**The transverse speed of sound and bulk modulus of crystals of three elements**

The following table gathers calculated transverse speed of sound and bulk modulus for 13 crystals of three elements. The calculations were performed in UPET at the PET-OMat-S level. The mean atomic mass is not a result of the calculations but follows directly from the chemical formula.

```
crystal          structure  transverse speed of sound (km/s)  bulk modulus (GPa)  mean atomic mass (u)
Hf3V2N5               Immm                             3.364               238.8                 70.74
CsSnF3    cubic perovskite                             1.917                41.3                 61.72
GaInS3                 R3c                             1.991                67.1                 56.14
HfCo3C               Pm-3m                             2.379               223.1                 73.46
HfPdO3                 R-3                             2.326               144.1                 66.58
Co3SiGe              P-6m2                             2.768               175.5                 55.50
HgPdSi2               Cmcm                             1.051                86.9                 90.80
CdPb2S3               Immm                             1.760                53.7                103.83
FeNi4S8               R-3m                             2.502                59.5                 42.08
GaB3Sb4               Amm2                             2.898                75.0                 73.65
InPd2Sb             Pmn2_1                             1.608                90.8                112.36
Ta3Nb3W2              Pmmm                             1.518               202.4                148.66
InNi2Sb               Immm                             0.741               104.2                 88.49
```

No crystal in the table exceeds Hf3V2N5 in bulk modulus (238.8 GPa), and none falls below CsSnF3 (41.3 GPa). No evident connection between the transverse speed of sound and the bulk modulus emerges from these values. A mean bulk modulus of 202.0 GPa is found for the 3 crystals that contain hafnium, and one of 95.6 GPa for the remaining crystals.